The table below lists the band gap, surface energy and work function of 6 films that contain gallium, which I calculated with r2SCAN+rVV10 in the unnamed plane-wave code.

| crystal | crystal structure | film | band gap (eV) | surface energy (J/m²) | work function (eV) |
|---|---|---|---|---|---|
| ScAl2GaP4(110) | P4/mmm | 10.3 Å | 0.000 | 0.72 | 4.8 |
| GaNiPdAs(010) | Pmn2_1 | 5.6 Å | 0.000 | 1.50 | 5.1 |
| MgGa3Ni4(10-10) | R-3m | 5.9 Å | 0.000 | 1.91 | 4.2 |
| Ga4Ni3(001) | C2/m | 9.1 Å | 0.000 | 1.50 | 4.6 |
| GaNi7P2(100) | I4/mmm | 3.6 Å | 0.000 | 2.14 | 4.8 |
| LiGaCo2O4(010) | C2/m | 5.7 Å | 0.000 | 1.32 | 4.7 |

If we sort the table by surface energy, ScAl2GaP4(110) comes at one end with 0.72 J/m² and GaNi7P2(100) at the other with 2.14 J/m². A plot of work function against surface energy for these crystals would show no clear trend.